Calculated volume per atom and formation energy for 9 crystals that contain silicon follow. Method: LDA, program: VASP 6.6.1. With LDA, volumes usually come out slightly below measured values, and densities slightly above.

| crystal | volume per atom (Å³) | formation energy (eV/atom) |
|---|---|---|
| Co2SiGe (P2_1) | 11.1 | −0.532 |
| HfSi3O8 (Immm) | 8.9 | −3.197 |
| Zr5Si3 (P6_3/mcm) | 18.5 | −0.884 |
| TiPdRuSi6 (P3m1) | 15.3 | −0.351 |
| NaCdSi (P4/nmm) | 21.6 | 0.081 |
| ZnSiN2 (Ima2) | 11.6 | −0.642 |
| SiGe3 (P3m1) | 21.5 | 0.013 |
| Co3NiSi8 (Pm-3m) | 12.4 | −0.602 |
| CoNi3Si2 (Pmc2_1) | 10.3 | −0.639 |

In most pairs of crystals, the one with the larger volume per atom also has the higher formation energy. Zr5Si3 and Co2SiGe break the pattern. Volume per atom: 18.5 Å³ for Zr5Si3, 11.1 Å³ for Co2SiGe. Formation energy: −0.884 eV/atom for Zr5Si3, −0.532 eV/atom for Co2SiGe, so the formation energy of Zr5Si3 is lower. Of all entries, NaCdSi shows the highest formation energy (0.081 eV/atom) and HfSi3O8 the lowest (−3.197 eV/atom).